### Properties of point defects in crystals that contain germanium: maximum shift of a host atom and outward shift of the neighbours

This table collects calculated maximum shift of a host atom and outward shift of the neighbours for 10 point defects in crystals that contain germanium. All values come from Tersoff calculations carried out in LAMMPS.

```
crystal  crystal structure                                                       defect  max. shift of a host atom (Å)  mean outward shift of neighbours (Å)
SiGe2                 P3m1            Ge-on-Si antisite (site 1 of 2), cell of 24 atoms                           0.03                                   0.0
Si5Ge3                Cmm2  Si-on-Ge antisite (next to 1 Ge and 3 Si), cell of 32 atoms                           0.04                                   0.0
SiGe3                 Imm2  Si-on-Ge antisite (next to 2 Ge and 2 Si), cell of 32 atoms                           0.04                                   0.0
Si7Ge5                  Cm                   Ge vacancy (site 2 of 5), cell of 23 atoms                           0.15                                   0.1
Si3Ge                   Cm                   Si vacancy (site 1 of 9), cell of 35 atoms                           0.39                                   0.3
Si2Ge3                R-3m                  Ge vacancy (next to 4 Si), cell of 29 atoms                           0.62                                  −0.1
Si2Ge5                C2/m         Si vacancy (next to 3 Ge and 1 Si), cell of 27 atoms                           1.14                                  −0.5
Si3Ge4                 R3m                   Si vacancy (site 5 of 6), cell of 41 atoms                           1.15                                  −0.5
Si15Ge                  Cm                  Si vacancy (site 7 of 15), cell of 47 atoms                           1.63                                  −0.5
Si3Ge7                 R3m                   Ge vacancy (site 1 of 7), cell of 39 atoms                           2.62                                  −0.7
```

Crystals with a larger outward shift of the neighbours tend to have a smaller maximum shift of a host atom, although the relation is not strict. Compared with the Ge-on-Si antisite in SiGe2, the Si vacancy in Si3Ge has the larger outward shift of the neighbours (0.3 Å against 0.0 Å) and yet the larger maximum shift of a host atom (0.39 Å against 0.03 Å).